### Calculated density and mean nearest-neighbour distance of crystals of four elements

Listed below are 17 crystals of four elements with their density and mean nearest-neighbour distance, calculated in MACE 0.3.16 at the MACE-MPA-0 level. The calculations do not determine the mean atomic mass, which the formula gives.

| crystal | mean atomic mass (u) | density (g/cm³) | mean nearest-neighbour distance (Å) |
|---|---|---|---|
| Mg6Al3GaO12 (Cm) | 22 | 3.321 | 1.949 |
| Al2InP2N (Pm) | 41 | 3.684 | 2.163 |
| ZnAlCuP2 (Pmmm) | 44 | 3.902 | 2.458 |
| CaV4Mn3O12 (Im-3) | 30 | 4.665 | 2.008 |
| Zn2GaCuSe4 (R3m) | 72 | 5.078 | 2.438 |
| VMnAlC (P-6m2) | 36 | 5.186 | 2.158 |
| HfSn3Se4S4 (R3m) | 82 | 5.224 | 2.631 |
| Ga3Sb3As4P2 (Cm) | 78 | 5.225 | 2.510 |
| Sr2CaPbO (P4/mmm) | 88 | 5.489 | 2.741 |
| Ti12GaIn2Sn (P-6m2) | 62 | 5.843 | 2.869 |
| Nb2CoNiSi2 (R-3m) | 60 | 6.527 | 2.421 |
| La2MnCoSn2 (P-4m2) | 105 | 6.850 | 2.879 |
| Nb2VCN2 (Immm) | 46 | 7.394 | 2.133 |
| HgSnPb4Te6 (P-3m1) | 159 | 7.819 | 3.194 |
| LuYBiP (R3m) | 126 | 8.075 | 2.878 |
| HfTiCr2N2 (Pm) | 60 | 8.536 | 2.006 |
| Cu2Ag3AuSn2 (R3m) | 111 | 10.269 | 2.837 |

The density ranges from 3.321 g/cm³ for Mg6Al3GaO12 to 10.269 g/cm³ for Cu2Ag3AuSn2. The density and the mean atomic mass tend to rise together: where the density is higher, the mean atomic mass is mostly higher as well. Nb2VCN2 and HfSn3Se4S4 depart from this tendency. The density of Nb2VCN2 is higher (7.394 g/cm³ against 5.224 g/cm³), but its mean atomic mass is lower (46 u against 82 u). Although the atoms of HfSn3Se4S4 are heavier than those of Nb2VCN2, HfSn3Se4S4 is the less dense crystal. The reason is the volume per atom, 25.92 Å³ for HfSn3Se4S4 and 10.36 Å³ for Nb2VCN2. Density is mean atomic mass divided by this volume. For the 4 crystals that contain aluminium, the mean density is 4.023 g/cm³. The remaining entries average 6.692 g/cm³.